The table below lists the formation energy and elastic constant C13 of 12 crystals of two elements. All values were calculated with PET-OMAD-S in UPET.

```
crystal         formation energy (eV/atom)  C13 (GPa)
HfN (WC type)                       -1.592        113
Ti4W5 (P-3m1)                        0.011        157
Al7Sn (P4/mmm)                       0.071         62
NbMo2 (I4/mmm)                      -0.100        151
CdS (wurtzite)                      -0.634         44
NaN3 (R-3m)                         -0.198         20
Hf2Ge (I4/mcm)                      -0.720         82
Sn3N4 (P6_3/m)                       0.200         69
CuIr (WC type)                       0.100        148
NbGe2 (I4/mmm)                      -0.364         75
Hf2Hg (I4/mmm)                      -0.205        113
TiIn (P4/mmm)                       -0.211         71
```

The elastic constant C13 ranges from 20 GPa for NaN3 to 157 GPa for Ti4W5. In the present set, the elastic constant C13 offers no clear indication of the formation energy.